Computed work function, surface energy and density of states near the Fermi level for a set of films that contain zirconium

The table below lists the work function, surface energy and density of states near the Fermi level of 18 films that contain zirconium, all calculated with PBEsol in the unnamed code.

\begin{tabular}{lrrrrr}
\hline
crystal & crystal structure & film & work function (eV) & surface energy (J/m²) & DOS within 0.2 eV of the Fermi level (states/eV per atom) \\
\hline
ZrO(10-11) & P-62m & 10.4 Å & 3.21 & 1.72 & 0.27 \\
ZrTi2N3(110) & I4/mmm & 4.4 Å & 2.53 & 1.52 & 0.51 \\
ZrWC2(11-20) & P-6m2 & 7.7 Å & 3.90 & 3.62 & 0.66 \\
CaZrCo4Si4(010) & C2/m & 3.8 Å & 4.32 & 2.26 & 1.08 \\
ZrTiSn2(100) & Pmn2\_1 & 8.5 Å & 3.94 & 1.31 & 0.85 \\
ZrHfN(100) & Cmmm & 15.0 Å & 3.56 & 2.33 & 0.63 \\
Zr2WSi2(100) & P4/mbm & 13.3 Å & 3.96 & 2.74 & 0.70 \\
ZrTiN(100) & Cmmm & 10.4 Å & 3.63 & 2.18 & 0.68 \\
ZrReSi(10-10) & P-62m & 18.0 Å & 4.07 & 3.01 & 0.45 \\
ZrHfCO(11-20) & R3m & 4.9 Å & 3.56 & 2.85 & 0.56 \\
ZrN(001) & rock salt & 6.8 Å & 2.22 & 1.60 & 0.32 \\
Zr2CN(110) & P4/mmm & 6.9 Å & 2.95 & 1.68 & 0.27 \\
Zr2AsN(110) & P4/mmm & 5.0 Å & 3.84 & 0.14 & 0.52 \\
Zr2Fe(101) & I4/mcm & 6.3 Å & 3.85 & 2.03 & 1.33 \\
Zr2S(11-20) & CdI2 type & 14.1 Å & 3.40 & 1.81 & 0.76 \\
ZrTi3CrN5(110) & I4mm & 8.6 Å & 2.91 & 1.33 & 0.38 \\
ZrTiNbN3(11-20) & P3m1 & 7.7 Å & 3.21 & 2.74 & 0.50 \\
Zr2Ga(101) & I4/mcm & 8.4 Å & 3.66 & 1.87 & 1.04 \\
\hline
\end{tabular}

Sorting the table by density of states near the Fermi level reveals a broad trend: crystals with a higher density of states near the Fermi level mostly have a larger work function too. The rule does not hold for every pair. Zr2S(11-20) has a higher density of states near the Fermi level than ZrReSi(10-10) (0.76 states/eV per atom against 0.45 states/eV per atom), yet a smaller work function (3.40 eV against 4.07 eV). The 8 crystals that contain nitrogen have a mean density of states near the Fermi level of 0.48 states/eV per atom, against 0.77 states/eV per atom for the rest.